Listed: elastic constant C13, elastic constant C33 and isotopically pure lattice thermal conductivity at 300 K of 19 crystals of two elements, computed with PBEsol in VASP.

```
crystal,structure,C13 (GPa),C33 (GPa),"lattice thermal conductivity at 300 K, single isotopes (W/(m K))"
BaSe3,P-42_1m,22,53.8,1.1
LaCl3,P6_3/m,31,73.8,2.4
Mg3P2,P-3m1,33,103.9,3.1
GeSe,R3m,31,58.0,4.0
MgTe,R3m,26,57.2,7.9
GeO2,I-42d,22,46.9,10.2
SiS2,I-42d,27,48.3,10.4
CdS,P6_3mc,45,96.8,12.2
HfO2,rutile,158,491.6,25.1
CrSi2,P6_422,112,439.1,26.2
Al2O3,R-3c,119,467.2,34.8
Si7Sn,P-4m2,57,138.9,36.4
Si7Ge,P-4m2,60,151.3,57.8
SiGe,R-3m,35,171.0,58.8
Si2Ge,I-4m2,56,144.2,72.8
MgO,wurtzite,100,105.0,106.3
InN,wurtzite,88,221.8,123.3
BeTe,wurtzite,23,138.5,132.1
SiC,R3m,57,545.8,431.7
```

Of all entries, SiC has the highest isotopically pure lattice thermal conductivity at 300 K (431.7 W/(m K)) and BaSe3 the lowest (1.1 W/(m K)). Where the isotopically pure lattice thermal conductivity at 300 K is higher, the elastic constant C33 is usually higher as well. The trend is not followed by BeTe and HfO2. The isotopically pure lattice thermal conductivity at 300 K of BeTe is higher (132.1 W/(m K), against 25.1 W/(m K) for HfO2), while the elastic constant C33 of BeTe, at 138.5 GPa, is lower than the 491.6 GPa of HfO2.